## Calculated formation energy and band gap of crystals of space group F-43m that contain silicon

The table below lists the formation energy and band gap I have calculated so far for 6 crystals of space group F-43m that contain silicon, using PBEsol in SIESTA 5.4.2. I list the mean atomic mass for reference. It comes from the chemical formula, not from the calculations. I expect these band gaps to be on the low side, since PBEsol usually gives band gaps smaller than measured.

| crystal | mean atomic mass (u) | formation energy (eV/atom) | band gap (eV) |
|---|---|---|---|
| ZnCoRuSi | 63.37 | -0.380 | 0.000 |
| Si5PbN8 | 32.83 | -0.856 | 2.325 |
| Si5CN8 | 18.89 | -0.898 | 1.988 |
| ZrSi5N8 | 24.55 | -1.263 | 3.109 |
| HfSi5N8 | 30.78 | -1.294 | 3.150 |
| TiSi5N8 | 21.45 | -1.327 | 3.174 |

As far as I can see, the band gap tends to run against the formation energy: where the formation energy is higher, the band gap is usually smaller. I note an exception in Si5PbN8 compared with Si5CN8: its formation energy is higher (-0.856 eV/atom versus -0.898 eV/atom), while its band gap is larger (2.325 eV versus 1.988 eV). Replacing one element by the members below it in its group moves the band gap up at some steps and down at others: TiSi5N8 3.174 eV, ZrSi5N8 3.109 eV, HfSi5N8 3.150 eV.